# Table of elastic constant C11, minimum direct gap and Poisson's ratio for crystals that contain lithium

The following table gives elastic constant C11, minimum direct gap and Poisson's ratio for 6 crystals that contain lithium. Each value is a calculated one. The method is r2SCAN, and the program is the unnamed code.

| crystal | structure | C11 (GPa) | minimum direct gap (eV) | Poisson's ratio |
|---|---|---|---|---|
| Li2ZrF6 | P-31m | 108.62 | 7.574 | 0.2405 |
| LiTaO3 | cubic perovskite | 485.16 | 3.654 | 0.2748 |
| LiYRhSb | F-43m | 157.19 | 1.158 | 0.2788 |
| Li2HfF6 | P-31m | 110.70 | 8.414 | 0.2370 |
| LiLuRhSb | F-43m | 160.66 | 1.060 | 0.2796 |
| LiScRhSb | F-43m | 166.50 | 1.320 | 0.2788 |

The minimum direct gap tends to fall as the Poisson's ratio rises. When the Poisson's ratio is higher, the minimum direct gap is mostly smaller. A mean Poisson's ratio of 0.2791 holds for the 3 crystals that contain antimony. The other crystals have a mean Poisson's ratio of 0.2508. LiLuRhSb has the highest Poisson's ratio in the table, 0.2796. Li2HfF6 has the lowest, 0.2370.